Properties of crystals that contain aluminium: Young's modulus, bulk modulus and elastic constant C11

For 15 crystals that contain aluminium, the Young's modulus, bulk modulus and elastic constant C11 were computed with SevenNet-0 using SevenNet 0.13.0, and the results are given in the table.

| crystal | Young's modulus (GPa) | bulk modulus (GPa) | C11 (GPa) |
|---|---|---|---|
| Al3InSb2P2 (R3m) | 54.66 | 53.09 | 87.70 |
| Al2Ga4SbN5 (P3m1) | 88.41 | 87.25 | 210.80 |
| Al4Sb3As (P-43m) | 53.14 | 52.61 | 73.19 |
| Sc3AlN4 (P4/mmm) | 311.36 | 217.52 | 398.99 |
| Al5CoNi4 (P4/mmm) | 123.60 | 172.27 | 198.45 |
| ScAl2GaSb4 (P4/mmm) | 47.14 | 54.59 | 87.75 |
| AlAuO2 (R-3m) | 155.17 | 177.64 | 255.32 |
| AlCo (P2_13) | 123.06 | 150.41 | 215.58 |
| K2LiAlF6 (Fm-3m) | 65.04 | 49.71 | 67.38 |
| ZrAl2PbO6 (P4/mmm) | 250.40 | 198.65 | 311.44 |
| MgAl4CuO8 (F-43m) | 191.31 | 179.01 | 235.92 |
| Mn3Al3Ir2 (P-6m2) | 114.65 | 142.64 | 221.65 |
| Al2CoCu (Heusler) | 64.32 | 149.40 | 161.41 |
| La2AlFeO6 (Fm-3m) | 219.84 | 169.06 | 283.04 |
| TaAl4C4 (P-3m1) | 226.57 | 178.98 | 310.48 |

- At 217.52 GPa, Sc3AlN4 has the highest bulk modulus in the table, and K2LiAlF6, at 49.71 GPa, has the lowest.
- Across the table, the Young's modulus is usually higher where the bulk modulus is higher.
- The tendency does not hold for ScAl2GaSb4 and K2LiAlF6: ScAl2GaSb4 has the higher bulk modulus of the two, 54.59 GPa against 49.71 GPa, but its Young's modulus, 47.14 GPa, is lower than that of K2LiAlF6, 65.04 GPa.
- AlAuO2 likewise departs from the trend. Its bulk modulus (177.64 GPa) is higher than that of La2AlFeO6 (169.06 GPa), while its Young's modulus, at 155.17 GPa, is lower than the 219.84 GPa of La2AlFeO6.
- Taken as a group, the 4 crystals that contain antimony average 61.89 GPa in bulk modulus. The others average 162.30 GPa.